We calculated the density and mean nearest-neighbour distance of 21 crystals of four elements with r2SCAN, using VASP 6.6.1, and collect the values below. Unlike the other columns, the mean atomic mass comes from the formula and not from the calculations.

| crystal | structure | density (g/cm³) | mean nearest-neighbour distance (Å) | mean atomic mass (u) |
|---|---|---|---|---|
| Si2GePbO8 | P3m1 | 3.0 | 1.657 | 38.7 |
| CaSiAsP | I2_12_12_1 | 3.2 | 2.431 | 43.5 |
| AlGa4In3N8 | Pm | 6.2 | 1.966 | 47.6 |
| Zr3TiSe2O6 | Pm | 5.2 | 2.103 | 48.0 |
| Y2In3BN6 | Cm | 5.9 | 2.004 | 51.4 |
| Hf2NbFeO8 | Cmm2 | 7.4 | 2.001 | 52.8 |
| TiNbW2O8 | Pmmm | 7.9 | 1.984 | 53.0 |
| KScHf2O6 | I-42m | 7.1 | 2.144 | 53.7 |
| Si3SnPbC3 | Pm | 6.0 | 2.007 | 55.8 |
| Ta3VN4O4 | Cm | 7.6 | 1.893 | 59.5 |
| ZrHf2Ti2N5 | C2/m | 9.3 | 2.180 | 61.4 |
| ZrHfMo4N6 | C2/m | 9.4 | 2.144 | 61.5 |
| Hf2TiNbN4 | Imma | 10.6 | 2.204 | 69.2 |
| Cs2AlTlCl6 | P4/mmm | 3.6 | 2.763 | 71.0 |
| Sc5ZrGaTe2 | Amm2 | 5.3 | 2.879 | 71.2 |
| AlGaInAs3 | Cm | 4.9 | 2.481 | 72.7 |
| Ta2Mo2CN3 | P3m1 | 11.9 | 2.196 | 76.0 |
| Ta2Nb2AsP3 | Pmm2 | 9.1 | 2.542 | 89.4 |
| V4Fe4Bi3As | P-43m | 9.7 | 2.475 | 94.1 |
| IrRuSiGe | P4mm | 12.1 | 2.543 | 98.5 |
| TiTaNb2Ru4 | Amm2 | 11.0 | 2.674 | 102.4 |

Of all entries, Sc5ZrGaTe2 has the largest mean nearest-neighbour distance, 2.879 Å, and Si2GePbO8 the smallest, 1.657 Å. In most pairs of crystals, the one with the higher mean atomic mass also has the larger mean nearest-neighbour distance. An exception appears between Ta3VN4O4 (mean atomic mass 59.5 u, mean nearest-neighbour distance 1.893 Å) and CaSiAsP (mean atomic mass 43.5 u, mean nearest-neighbour distance 2.431 Å). The mean atomic mass is higher for Ta3VN4O4, but its mean nearest-neighbour distance is smaller.